Here are 11 crystals that contain cobalt, with their volume per atom, shear modulus and Debye temperature as calculated with EAM using LAMMPS 22 Jul 2025.

| crystal | volume per atom (Å³) | shear modulus (GPa) | elastic Debye temperature (K) |
|---|---|---|---|
| Al2CoCu2 (R3m) | 13.6 | 30 | 315.3 |
| FeCoNi2Pt4 (Pmmm) | 12.7 | 58 | 269.6 |
| FeCo2Pd (Pmmm) | 12.3 | 49 | 331.6 |
| FeCo2Pd (P4mm) | 12.3 | 51 | 338.2 |
| Co3Pd (Cu3Au type) | 12.3 | 59 | 359.0 |
| CoNiCuPt (P4mm) | 12.0 | 57 | 304.6 |
| Fe2CoNi4Pd (P4/mmm) | 11.7 | 57 | 369.4 |
| Fe5Co2 (Fmmm) | 11.5 | 73 | 441.1 |
| Co3NiCu2 (Cm) | 11.3 | 65 | 402.9 |
| Fe2CoNi (Imm2) | 11.3 | 44 | 340.8 |
| CoNi6Cu (P4/mmm) | 11.0 | 81 | 449.6 |

Al2CoCu2 tops the list for volume per atom with 13.6 Å³, while CoNi6Cu comes last with 11.0 Å³. Where the volume per atom is larger, the Debye temperature is mostly lower. The tendency has exceptions, among them FeCo2Pd (Pmmm) and CoNiCuPt. Although the volume per atom of FeCo2Pd (Pmmm) is larger, at 12.3 Å³ against 12.0 Å³, its Debye temperature is higher: 331.6 K against 304.6 K.